**The ionisation energy and band gap of films with (110) faces**

For 16 films with (110) faces we have calculated the ionisation energy and band gap with TPSS, using VASP 6.6.1, and the results are collected in the following table. Before these calculations were made, the crystal structures had been relaxed with a different method, PBE.

```json
[
  {"crystal": "In2Ge2O7(110)", "crystal structure": "C2/m", "film": "16.0 Å", "ionisation energy (eV)": 7.41, "band gap (eV)": 1.63},
  {"crystal": "V2Cd2O7(110)", "crystal structure": "C2/m", "film": "11.1 Å", "ionisation energy (eV)": 7.22, "band gap (eV)": 2.71},
  {"crystal": "SiS2(110)", "crystal structure": "I-42d", "film": "7.6 Å", "ionisation energy (eV)": 6.85, "band gap (eV)": 2.51},
  {"crystal": "SnO2(110)", "crystal structure": "–", "film": "7 Å, Sn at the surface", "ionisation energy (eV)": 6.81, "band gap (eV)": 1.65},
  {"crystal": "SiO2(110)", "crystal structure": "C222_1", "film": "13.2 Å", "ionisation energy (eV)": 6.54, "band gap (eV)": 1.79},
  {"crystal": "Cs2PtBr6(110)", "crystal structure": "–", "film": "8 Å, Br at the surface", "ionisation energy (eV)": 6.46, "band gap (eV)": 1.82},
  {"crystal": "AlP(110)", "crystal structure": "zinc blende", "film": "15.6 Å", "ionisation energy (eV)": 5.79, "band gap (eV)": 1.33},
  {"crystal": "ZnSiP2(110)", "crystal structure": "I-42d", "film": "17.2 Å", "ionisation energy (eV)": 5.57, "band gap (eV)": 1.00},
  {"crystal": "HgSe(110)", "crystal structure": "zinc blende", "film": "8.9 Å", "ionisation energy (eV)": 5.39, "band gap (eV)": 0.68},
  {"crystal": "MgSiN2(110)", "crystal structure": "I-42d", "film": "4.9 Å", "ionisation energy (eV)": 4.99, "band gap (eV)": 2.09},
  {"crystal": "InAs(110)", "crystal structure": "zinc blende", "film": "13.1 Å", "ionisation energy (eV)": 4.87, "band gap (eV)": 0.59},
  {"crystal": "Pb2TeS(110)", "crystal structure": "P4/mmm", "film": "12.6 Å", "ionisation energy (eV)": 4.56, "band gap (eV)": 0.74},
  {"crystal": "GaSb(110)", "crystal structure": "zinc blende", "film": "17.6 Å", "ionisation energy (eV)": 4.46, "band gap (eV)": 0.42},
  {"crystal": "Li3As(110)", "crystal structure": "Fm-3m", "film": "19.5 Å", "ionisation energy (eV)": 3.96, "band gap (eV)": 1.32},
  {"crystal": "Li3Sb(110)", "crystal structure": "Fm-3m", "film": "18.5 Å", "ionisation energy (eV)": 3.92, "band gap (eV)": 0.99},
  {"crystal": "RbAu(110)", "crystal structure": "CsCl type", "film": "14.8 Å", "ionisation energy (eV)": 3.46, "band gap (eV)": 0.78}
]
```

Of the crystals in the table, V2Cd2O7(110) has the largest band gap, 2.71 eV, and GaSb(110) the smallest, 0.42 eV. The table suggests that the ionisation energy generally follows the band gap: crystals whose band gap is larger mostly have an ionisation energy that is higher too. Li3As(110) is one case that doesn't fit. Its band gap of 1.32 eV is larger than the 0.68 eV of HgSe(110). Its ionisation energy of 3.96 eV is lower than the 5.39 eV of HgSe(110).